# The ionisation energy and mean nearest-neighbour distance of sheets that contain tellurium

Calculations with PBEsol in VASP provided the ionisation energy and mean nearest-neighbour distance of 7 sheets that contain tellurium, which are listed in the table below.

| crystal | ionisation energy (eV) | mean nearest-neighbour distance (Å) |
|---|---|---|
| Bi4Te5Se | 5.390 | 3.054 |
| Bi6Te6Se2S | 5.427 | 3.023 |
| SrBiTe2F | 5.281 | 2.764 |
| CrSnTe3 | 4.832 | 2.737 |
| Hf6Te5SeS6 | 5.199 | 2.616 |
| Hf3TeSe2S3 | 5.525 | 2.584 |
| Cu2TeS4 | 5.364 | 2.343 |

The values in the table reveal no clear connection between ionisation energy and mean nearest-neighbour distance.